Computed mean nearest-neighbour distance, band gap and formation energy, crystals that contain aluminium

This page collects mean nearest-neighbour distance, band gap and formation energy for 9 crystals that contain aluminium. All values come from RPBE calculations in VASP 6.6.1.

```
crystal      structure  mean nearest-neighbour distance (Å)  band gap (eV)  formation energy (eV/atom)
TiAlW            P-6m2                               2.6607           0.00                       −0.04
ScAl3N4          Pm-3m                               2.1218           2.17                       −1.07
AlCu2Ru          F-43m                               2.5844           0.00                       −0.15
AlCu2Mo          F-43m                               2.6430           0.00                        0.17
Ti2NbAl5        P4/mmm                               2.8063           0.00                       −0.38
AlFeMo            I4mm                               2.5240           0.00                       −0.18
LaScAl2O6          R32                               1.9922           3.72                       −3.00
AlP        zinc blende                               2.3981           1.75                       −0.63
SrHfAl2O6          R32                               1.9873           3.64                       −2.79
```

Most crystals that have a larger band gap show a lower formation energy.